The table lists the calculated Poisson's ratio, Debye temperature, longitudinal speed of sound and volume per atom of 12 crystals of space group Pmmm, obtained with PET-OMat-S in UPET.

```
crystal      Poisson's ratio  elastic Debye temperature (K)  longitudinal speed of sound (km/s)  volume per atom (Å³)
ErTiC4                 0.248                          591.8                                 6.5                 9.438
Mn2CoNi                0.225                          545.1                                 6.1                10.621
TiTaO4                 0.313                          535.9                                 7.0                11.470
Al8Co3Ru5              0.270                          525.8                                 6.6                12.898
Al3Co4Ge               0.325                          458.8                                 6.1                11.738
Co3Ni2IrRu2            0.270                          451.3                                 5.6                12.108
Ta2Ni5Pd5              0.315                          358.2                                 5.0                13.773
NiPdPtRu               0.322                          351.9                                 5.0                13.924
HfTiGa4                0.281                          310.4                                 4.4                17.119
AlAgPtRh               0.371                          276.0                                 4.5                15.175
Ta3NbW4                0.362                          267.2                                 4.4                17.115
CdSnS2                 0.327                          248.0                                 4.2                22.933
```

Mn2CoNi has the lowest Poisson's ratio (0.225), and AlAgPtRh the highest (0.371). In most cases the Poisson's ratio is lower where the Debye temperature is higher. Although the Debye temperature of Al3Co4Ge is higher than that of HfTiGa4 (458.8 K against 310.4 K), its Poisson's ratio is higher (0.325 against 0.281).